The minimum direct gap and effective electron mass of crystals that contain oxygen

This table covers 7 crystals that contain oxygen. Listed are minimum direct gap and effective electron mass, calculated at the LDA level with SIESTA 5.4.2. The crystal structures were relaxed beforehand, with HSE06. Unlike the other columns, the mean atomic mass needs no calculation. The formula gives it.

```json
[
  {"crystal": "ZnAlNO (Pmc2_1)", "minimum direct gap (eV)": 2.5, "electron mass (mₑ)": 0.264, "mean atomic mass (u)": 30.6},
  {"crystal": "ZnGeO3 (R-3)", "minimum direct gap (eV)": 2.7, "electron mass (mₑ)": 0.240, "mean atomic mass (u)": 37.2},
  {"crystal": "SrSnO3 (Pnma)", "minimum direct gap (eV)": 1.9, "electron mass (mₑ)": 0.386, "mean atomic mass (u)": 50.9},
  {"crystal": "KTaO3 (cubic perovskite)", "minimum direct gap (eV)": 2.7, "electron mass (mₑ)": 0.373, "mean atomic mass (u)": 53.6},
  {"crystal": "MgAlNO (Pmc2_1)", "minimum direct gap (eV)": 3.3, "electron mass (mₑ)": 0.309, "mean atomic mass (u)": 20.3},
  {"crystal": "Ba2SnO4 (I4/mmm)", "minimum direct gap (eV)": 2.9, "electron mass (mₑ)": 0.378, "mean atomic mass (u)": 65.3},
  {"crystal": "AlHgNO (Pmma)", "minimum direct gap (eV)": 2.3, "electron mass (mₑ)": 0.591, "mean atomic mass (u)": 64.4}
]
```

There is a trend here. As the effective electron mass goes up, the mean atomic mass tends to go up too. Expect some exceptions. Not every pair follows the trend. For MgAlNO the effective electron mass is 0.309 mₑ and the mean atomic mass is 20.3 u. For ZnGeO3 they are 0.240 mₑ and 37.2 u. So MgAlNO has the larger effective electron mass, but its mean atomic mass is lower. Which crystal has the largest effective electron mass? It is AlHgNO, at 0.591 mₑ. The smallest belongs to ZnGeO3, at 0.240 mₑ.